# Effective electron mass, volume per atom and electronic permittivity for a set of crystals of space group P3m1

This table holds the effective electron mass, volume per atom and electronic permittivity of 7 crystals of space group P3m1. All values were computed in Quantum ESPRESSO 7.5 at the PBEsol level.

\begin{tabular}{lrrr}
\hline
crystal & electron mass (mₑ) & volume per atom (Å³) & electronic relative permittivity \\
\hline
CaZn2Cd3S6 & 0.2 & 23.6 & 5.815 \\
InSiCN & 0.2 & 12.5 & 7.291 \\
Al2GaP3 & 0.3 & 20.3 & 9.075 \\
GaAl3N4 & 0.3 & 10.7 & 4.857 \\
CaZnSe2 & 0.1 & 27.9 & 5.873 \\
TiZnN2 & 1.5 & 10.4 & 12.275 \\
AlGa3P4 & 0.3 & 20.2 & 9.921 \\
\hline
\end{tabular}

The volume per atom is largest for CaZnSe2 (27.9 Å³) and smallest for TiZnN2 (10.4 Å³). As a tendency, the crystals with the larger volumes per atom are those with the smaller effective electron masses, with some exceptions.

Compare Al2GaP3 and InSiCN: the volume per atom is 20.3 Å³ for Al2GaP3 and 12.5 Å³ for InSiCN, while the effective electron mass is 0.3 mₑ and 0.2 mₑ. So here the larger volume per atom goes with the larger effective electron mass. Taking only the 3 crystals that contain nitrogen, the mean volume per atom comes to 11.2 Å³, against 23.0 Å³ for the remaining ones.